Calculated minimum direct gap and mean nearest-neighbour distance for crystals of space group Cm that contain sulfur

We calculated the minimum direct gap and mean nearest-neighbour distance of 12 crystals of space group Cm that contain sulfur with PBE+D3(BJ), using VASP 6.6.1. The results are summarized in the table. The mean atomic mass in the table follows from the chemical formula alone.

```
crystal      mean atomic mass (u)  minimum direct gap (eV)  mean nearest-neighbour distance (Å)
Zn4S3O                         47                      0.8                                2.164
Al6Te2Se3S                     57                      1.2                                2.459
CdSnS2                         74                      0.9                                2.566
Mo3Te2S4                       75                      1.1                                2.467
Mo2Se3S                        77                      1.3                                2.462
Zr2Hf2Se3S5                    78                      0.4                                2.571
Mo3Se5S                        79                      1.4                                2.470
W2MoTeS5                       84                      1.5                                2.434
PtSn2Se5S                      95                      0.8                                2.517
In4Te2SeS                     103                      0.3                                2.670
In6Te3Se2S                    105                      0.8                                2.732
Sb6Te6Se2S                    112                      0.3                                2.912
```

On the whole, the minimum direct gap and the mean nearest-neighbour distance move in opposite directions: a larger minimum direct gap mostly goes with a smaller mean nearest-neighbour distance. The trend does not hold for Mo3Se5S and Zn4S3O. Although Mo3Se5S has a larger minimum direct gap (1.4 eV versus 0.8 eV), its mean nearest-neighbour distance is larger, at 2.470 Å compared with 2.164 Å.